Results for crystals that contain palladium: mean nearest-neighbour distance and formation energy

All values in the table come from r2SCAN calculations in VASP 6.6.1, and they cover the mean nearest-neighbour distance and formation energy of 9 crystals that contain palladium.

| crystal | mean nearest-neighbour distance (Å) | formation energy (eV/atom) |
|---|---|---|
| PdAs2 (Pa-3) | 2.45 | -0.364 |
| Ni4Pd (C2/m) | 2.45 | 0.039 |
| In2Pd9Sn (P-3m1) | 2.82 | -0.479 |
| Pd2W3Si4 (C2/m) | 2.55 | 0.047 |
| Co5Pd3 (Amm2) | 2.52 | 0.024 |
| AuPd (Imma) | 2.84 | -0.088 |
| PdBiTe (P2_13) | 2.78 | -0.353 |
| PdPt (P4/mmm) | 2.77 | -0.032 |
| PdPt3Si2Ge2 (Pm) | 2.45 | -0.562 |

For these crystals, the mean nearest-neighbour distance does not follow the formation energy in any obvious way.